In the following table, 15 crystals of space group R-3m are compared by their mean nearest-neighbour distance and maximum zone-centre phonon frequency without LO shift, as calculated with PET-OMat-S in UPET 0.3.1. As a quantity determined by the formula, the mean atomic mass is not among the calculated results.

| crystal | mean nearest-neighbour distance (Å) | mean atomic mass (u) | max. phonon at Γ, no LO shift (cm⁻¹) |
|---|---|---|---|
| TaCrN2 | 2.106 | 65.2 | 529.9 |
| Sc2Ga2InN5 | 2.220 | 41.4 | 631.6 |
| Cu5Ir | 2.416 | 85.0 | 245.3 |
| GaTlFe2Co4 | 2.443 | 77.7 | 259.5 |
| Fe6GeAs | 2.452 | 60.3 | 264.3 |
| NiRuGe4 | 2.507 | 75.0 | 197.3 |
| HfVGe2 | 2.568 | 93.7 | 265.3 |
| NaTiS2 | 2.582 | 33.7 | 355.6 |
| MnRu3 | 2.621 | 89.5 | 240.9 |
| Mg2SeS | 2.666 | 39.9 | 336.6 |
| W3Mo4 | 2.706 | 133.6 | 219.2 |
| HgPSe2 | 2.742 | 97.4 | 266.2 |
| NbCu | 2.781 | 78.2 | 221.0 |
| CuSbTe2 | 2.899 | 110.1 | 145.0 |
| Bi2SbCl | 3.102 | 143.8 | 130.9 |

As a rule, though with some exceptions, the maximum zone-centre phonon frequency without LO shift is lower for crystals whose mean atomic mass is higher. The tendency does not hold for HgPSe2 and NiRuGe4: HgPSe2 has the higher mean atomic mass of the two, 97.4 u against 75.0 u, but its maximum zone-centre phonon frequency without LO shift, 266.2 cm⁻¹, is higher than that of NiRuGe4, 197.3 cm⁻¹.